This table covers 9 crystals that contain oxygen. Its columns hold the mean nearest-neighbour distance and formation energy, which we obtain from LAK calculations in VASP.

| crystal | mean nearest-neighbour distance (Å) | formation energy (eV/atom) |
|---|---|---|
| BaSrHfPbO6 (F-43m) | 2.260 | -2.8436 |
| LiInO2 (R-3m) | 2.223 | -2.0296 |
| Ca2TiSnO6 (Fm-3m) | 2.122 | -2.9181 |
| SrSnB2O6 (R-3) | 1.566 | -2.7087 |
| HfTiSi2O8 (I-4m2) | 1.695 | -3.3152 |
| SiGeO4 (P-42_1m) | 1.793 | -2.3338 |
| KScSn2O6 (Pmm2) | 2.080 | -2.3213 |
| CoAgO2 (R-3m) | 2.113 | -1.0512 |
| CaHfO3 (cubic perovskite) | 2.214 | -3.5907 |

BaSrHfPbO6 has the largest mean nearest-neighbour distance in the table, 2.260 Å, and SrSnB2O6 has the smallest mean nearest-neighbour distance, 1.566 Å. Here the formation energy gives no clear guide to the mean nearest-neighbour distance.